For 10 crystals of three elements, we collect here the band gaps as obtained from HSE06+D3(BJ) calculations carried out in the unnamed code. The geometries were taken from an earlier relaxation with r2SCAN+D3(BJ). The mean atomic mass simply reflects the formula of each crystal and is not a calculated result.

```
crystal	mean atomic mass (u)	band gap (eV)
LiC2N3 (Cmcm)	12	5.32
Bi2SeO5 (Aem2)	72	4.09
H8C13O (P2/c)	8	3.35
TeH8C13 (P2/c)	13	2.83
WMo3Se8 (Imm2)	92	1.38
GeBiTe3 (P-31m)	133	0.81
Hf2TeSe3 (Cm)	120	0.49
Zr2Te3Se (P-3m1)	107	0.00
Hf3TiTe8 (R-3m)	134	0.00
NbMo3S8 (Imm2)	53	0.00
```

For the 3 entries that contain carbon, the mean band gap comes to 3.83 eV. The other entries average 0.97 eV. Crystals with a larger band gap tend to have a lower mean atomic mass. An example of an exception is provided by GeBiTe3 and NbMo3S8. The band gap is larger for GeBiTe3 (0.81 eV) than for NbMo3S8 (0.00 eV), but the mean atomic mass is higher for GeBiTe3, at 133 u against 53 u.